Using CP2K 2026.2 with LDA, the mean nearest-neighbour distance, density and band gap were calculated for 8 crystals of space group Cm, and the results are collected in the table below.

```
crystal       mean nearest-neighbour distance (Å)  density (g/cm³)  band gap (eV)
Si5SnC2                                      2.02            4.006          0.000
SiGe3                                        2.38            4.817          0.424
AlGa2InSe6                                   2.45            5.496          0.706
Ga2InP3                                      2.37            4.499          1.005
GeSnSb4Te2S6                                 2.68            5.443          0.000
Mo2TeSe3                                     2.54            7.322          0.692
AlGaBAs3                                     2.18            4.679          0.000
GeSn2TeSe3                                   2.77            6.221          0.000
```

The highest density is found for Mo2TeSe3 and the lowest for Si5SnC2, with values of 7.322 g/cm³ and 4.006 g/cm³. When the crystals are compared, those with a higher density usually also show a larger mean nearest-neighbour distance, though there may be exceptions. AlGa2InSe6 departs from this tendency: its density is higher than that of GeSnSb4Te2S6 (5.496 g/cm³ against 5.443 g/cm³), yet its mean nearest-neighbour distance is smaller (2.45 Å against 2.68 Å). The mean density is 6.346 g/cm³ for the 3 crystals that contain selenium and 4.689 g/cm³ for the others.